Below you'll find minimum direct gaps for 9 crystals of two elements. These are calculated values (PBE+D3(BJ), run in GPAW). Before these calculations, the structures had been relaxed with PBEsol, which is another method. The values for mean atomic mass follow from the formula alone and weren't calculated.

```
crystal     structure  mean atomic mass (u)  minimum direct gap (eV)
Mg2Si    antifluorite                 25.56                     1.81
Ge3N4          P6_3/m                 39.13                     2.18
BeTe      zinc blende                 68.31                     3.83
ZnO          wurtzite                 40.69                     0.79
Si3N4          P6_3/m                 20.04                     4.44
Al7Te10           R32                 86.17                     1.49
Sn3N4          P6_3/m                 58.88                     0.16
Cu2O             R-3m                 47.70                     1.17
LiI         NiAs type                 66.92                     4.46
```

There's no clear trend linking the mean atomic mass to the minimum direct gap among these crystals.